**Elastic constant C13, density of states near the Fermi level and Poisson's ratio of crystals of space group R3m**

For each of 11 crystals of space group R3m, the following table gives the elastic constant C13, density of states near the Fermi level and Poisson's ratio as calculated with PBEsol in the unnamed code.

| crystal | C13 (GPa) | DOS within 0.2 eV of the Fermi level (states/eV per atom) | Poisson's ratio |
|---|---|---|---|
| TiVC | 122.2 | 0.850 | 0.38 |
| TiTaC | 119.1 | 0.665 | 0.39 |
| TaVMoC2 | 218.2 | 0.622 | 0.28 |
| NbVBC | 185.1 | 0.472 | 0.25 |
| Ta2GaC | 149.7 | 0.345 | 0.25 |
| HfVWC2 | 163.2 | 0.318 | 0.25 |
| ZrNbMoC2 | 145.8 | 0.299 | 0.27 |
| InBSbN | 41.2 | 0.127 | 0.28 |
| Si7Sn3 | 36.0 | 0.071 | 0.25 |
| GaIn3Sb2P2 | 30.7 | 0.038 | 0.29 |
| Ga5Sb4As | 27.2 | 0.035 | 0.25 |

Of all entries, Ga5Sb4As has the lowest elastic constant C13 at 27.2 GPa, whereas TaVMoC2 reaches 218.2 GPa, the highest elastic constant C13 listed. There is a general tendency for the elastic constant C13 to be higher where the density of states near the Fermi level is higher. This does not hold for TiTaC compared with HfVWC2. With a higher density of states near the Fermi level, 0.665 states/eV per atom versus 0.318 states/eV per atom, TiTaC nonetheless has a lower elastic constant C13, 119.1 GPa versus 163.2 GPa. Whether each of these crystals can actually be made is not shown by such calculations. Some are known only on paper.